For 8 point defects in crystals that contain oxygen, the gap between filled and empty levels and maximum atomic spin moment were calculated with AM05 in SIESTA and are given in the table.

```
crystal	crystal structure	defect	gap between filled and empty levels (eV)	max. spin moment of an atom (μB)
Li3CrO4	Pmn2_1	12.5% F	0.00	1.69
TiSiO4	P2	Ti vacancy (site 2 of 3), cell of 35 atoms	0.12	0.48
Li6BrClO2	P4/mmm	Li vacancy (10-fold site), cell of 29 atoms	0.00	0.32
HfO2	P4_2/nmc	Nb-doped, −2% biaxial strain in the (001) plane, cell of 24 atoms	0.00	0.75
Ba3Nb2O8	R-3m	Hf-doped, cell of 26 atoms	0.00	0.26
RhBO3	R-3c	Ru-doped, cell of 40 atoms	0.15	0.67
SiO2	I-4m2	10% Bi	0.50	0.30
SnO2	I-42d	Sn vacancy, cell of 23 atoms	1.00	1.02
```

Knowing the gap between filled and empty levels of a crystal in this table says little about its maximum atomic spin moment.